Films that contain rhenium: density of states near the Fermi level and surface energy

Here we compare 10 films that contain rhenium by their density of states near the Fermi level and surface energy. Every value comes from a PBEsol calculation in GPAW.

| crystal | crystal structure | film | DOS within 0.2 eV of the Fermi level (states/eV per atom) | surface energy (J/m²) |
|---|---|---|---|---|
| IrRe3(100) | I4/mmm | 5.8 Å | 1.32 | 4.09 |
| Re2SiGe(100) | P2_1 | 14.5 Å | 0.67 | 2.19 |
| Ru3Re(0001) | P6_3/mmc | 4.3 Å | 1.21 | 2.96 |
| ReSi(001) | P2_13 | 4.8 Å | 0.70 | 2.21 |
| Hf2ZnRe(110) | Heusler | 4.6 Å | 1.01 | 2.06 |
| TaRe2(110) | I4/mmm | 4.5 Å | 0.82 | 2.88 |
| ReMo4(100) | C2/m | 6.4 Å | 1.24 | 3.50 |
| RuRe(10-10) | R-3m | 4.7 Å | 0.88 | 3.25 |
| ReTe2(001) | Pa-3 | 9.8 Å | 0.56 | 0.68 |
| LuAlNiRe(110) | F-43m | 8.9 Å | 1.04 | 1.39 |

Where the surface energy is higher, the density of states near the Fermi level tends to be higher too. The trend does not hold for ReSi(001) and LuAlNiRe(110). The surface energy of ReSi(001) (2.21 J/m²) exceeds that of LuAlNiRe(110) (1.39 J/m²), while the density of states near the Fermi level of ReSi(001) (0.70 states/eV per atom) is lower than the 1.04 states/eV per atom of LuAlNiRe(110). Between ReTe2(001), at 0.56 states/eV per atom, and IrRe3(100), at 1.32 states/eV per atom, lie the densities of states near the Fermi level of all the other crystals.